For 13 crystals that contain sulfur, the formation energy and longitudinal speed of sound were calculated with MACE-MPA-0 in MACE 0.3.16. The results follow.

| crystal | structure | formation energy (eV/atom) | longitudinal speed of sound (km/s) |
|---|---|---|---|
| MgAl4CdS8 | F-43m | -1.07 | 6.46 |
| Be3CuS4 | P-43m | -0.78 | 6.34 |
| Mg5SeS4 | R3m | -1.38 | 5.90 |
| Al2GaInS6 | R3 | -0.74 | 5.81 |
| AlInS3 | R32 | -0.73 | 5.57 |
| ZrHfTiS6 | P3m1 | -1.21 | 5.57 |
| NaAl2Ag3B2S8 | C2 | -0.59 | 5.14 |
| Cu2SO | P-4m2 | -0.38 | 4.69 |
| Pd3PtS4 | Fmmm | -0.42 | 4.42 |
| Sn4S7O | R3m | -0.51 | 4.42 |
| GeS2 | I-42d | -0.32 | 3.75 |
| KRu2S6 | Fd-3m | -0.19 | 3.73 |
| Cu2HgGeS4 | P1 | -0.22 | 3.41 |

A higher formation energy generally goes with a lower longitudinal speed of sound. MgAl4CdS8 and Mg5SeS4 depart from this. MgAl4CdS8 has the higher formation energy (-1.07 eV/atom against -1.38 eV/atom), yet its longitudinal speed of sound is higher (6.46 km/s against 5.90 km/s). The same holds for Be3CuS4 relative to ZrHfTiS6. At -0.78 eV/atom, its formation energy is higher than the -1.21 eV/atom of ZrHfTiS6, yet its longitudinal speed of sound, 6.34 km/s, is higher than the 5.57 km/s of ZrHfTiS6. No crystal in the table exceeds the formation energy of KRu2S6, which is -0.19 eV/atom. None falls below that of Mg5SeS4, which is -1.38 eV/atom.